The table lists the layer spacing and maximum atomic spin moment of 9 sheets that contain chlorine. All values were calculated with PBE+D3(BJ) in GPAW 26.7.0.

```
crystal                       form  layer spacing (Å)  max. spin moment of an atom (μB)
MnZnPCl                   2 layers               6.58                             4.136
Li2ReCl6                  2 layers               5.80                             2.202
ZrVAs2Cl2                 2 layers               6.06                             1.030
Fe2AsCl                   3 layers               6.00                             2.343
NiBrCl     turned 180°, Cl over Ni               5.90                             1.442
CuCl2                     2 layers               5.77                             0.510
NiICl                     3 layers               6.07                             1.355
NiCl2                     3 layers               5.75                             1.480
ScCuAsCl                  2 layers               7.02                             0.262
```

The layer spacing ranges from 5.75 Å for NiCl2 to 7.02 Å for ScCuAsCl. Within this table, the layer spacing and the maximum atomic spin moment show no evident correlation.